Using PBE in PySCF 2.15.1, we calculated the band gap and effective electron mass of 14 crystals that contain caesium, and the results are listed below. Structure relaxation was done separately, with PBEsol, ahead of the calculations reported here. The column for mean atomic mass is taken from the formula of each crystal, not from the calculations.

| crystal | band gap (eV) | electron mass (mₑ) | mean atomic mass (u) |
|---|---|---|---|
| CsPbIBrCl (Pmmm) | 1.320 | 0.16 | 116.5 |
| CsAlSe2 (Fd-3m) | 0.429 | 0.17 | 79.5 |
| Cs2SnPbCl6 (P4/mmm) | 1.109 | 0.20 | 80.4 |
| Cs2Pb2BrCl5 (Cmmm) | 1.849 | 0.27 | 93.7 |
| CsAlO2 (Fd-3m) | 4.499 | 0.34 | 48.0 |
| Cs2HgTe2 (Pbam) | 1.861 | 0.36 | 144.3 |
| Cs3I2Br (I4/mmm) | 4.022 | 0.37 | 122.1 |
| Cs2HgSe2 (Pbam) | 1.952 | 0.41 | 124.9 |
| CsAg2ICl2 (P2_1/m) | 2.300 | 0.42 | 91.1 |
| CsAg2BrCl2 (P2_1/m) | 2.057 | 0.47 | 83.2 |
| Cs2HgS2 (Pbam) | 2.297 | 0.53 | 106.1 |
| CsRbPtCl6 (F-43m) | 1.896 | 0.77 | 69.6 |
| CsKB6H6 (F-43m) | 4.627 | 0.84 | 17.4 |
| CsF (rock salt) | 5.575 | 1.54 | 76.0 |

Crystals with a larger band gap tend to have a larger effective electron mass as well, though there are exceptions. Exceptions exist. Take CsAlO2: its band gap, 4.499 eV, is larger than that of CsRbPtCl6, 1.896 eV. Yet its effective electron mass, 0.34 mₑ, is smaller than that of CsRbPtCl6, 0.77 mₑ. Moving one element down its group gives the series Cs2HgS2 2.297 eV, Cs2HgSe2 1.952 eV, Cs2HgTe2 1.861 eV. The band gap decreases at each step. The table spans band gap values from 0.429 eV for CsAlSe2 up to 5.575 eV for CsF. Band gaps from PBE usually come out smaller than measured ones.